**The formation energy, effective electron mass and band gap of crystals that contain oxygen**

This table covers 14 crystals that contain oxygen. For each, the formation energy, effective electron mass and band gap were computed with PBEsol. Quantum ESPRESSO 7.5 was used.

| crystal | structure | formation energy (eV/atom) | electron mass (mₑ) | band gap (eV) |
|---|---|---|---|---|
| Ba2ScTaO6 | Fm-3m | −3.30 | 0.552 | 3.1 |
| Ca2ZrTiO6 | Fm-3m | −3.20 | 0.566 | 2.5 |
| ScAl2GaO6 | Pm | −2.85 | 0.412 | 3.4 |
| Mg2ScNbO6 | Pmm2 | −2.70 | 0.484 | 2.6 |
| K2Si2O5 | I4_1/a | −2.60 | 0.517 | 4.5 |
| KZr2BiO6 | P4/mmm | −2.59 | 0.437 | 2.1 |
| Ca3ZnO4 | Pmm2 | −2.53 | 0.366 | 1.8 |
| Mg2SiSnO6 | R3 | −2.43 | 0.373 | 3.2 |
| SrCaSn2O6 | Amm2 | −2.20 | 0.209 | 1.4 |
| MgSnO3 | R-3 | −2.14 | 0.289 | 2.7 |
| Li2CdSiO4 | C2/m | −2.04 | 0.442 | 2.3 |
| In4Si2GeSnO14 | Cm | −1.98 | 0.286 | 2.2 |
| NaGaGe2O6 | C2/c | −1.84 | 0.321 | 2.9 |
| SnSb2O6 | P-31m | −1.39 | 0.352 | 1.0 |

A tendency is seen between formation energy and effective electron mass. Where the formation energy is higher, the effective electron mass is mostly smaller. Li2CdSiO4 is an exception. Its formation energy is higher than that of Ca3ZnO4 (−2.04 eV/atom against −2.53 eV/atom). Yet its effective electron mass, 0.442 mₑ, is larger than that of Ca3ZnO4, 0.366 mₑ. Averaged over the 5 crystals that contain tin, the effective electron mass is 0.302 mₑ. Averaged over the others, it is 0.455 mₑ.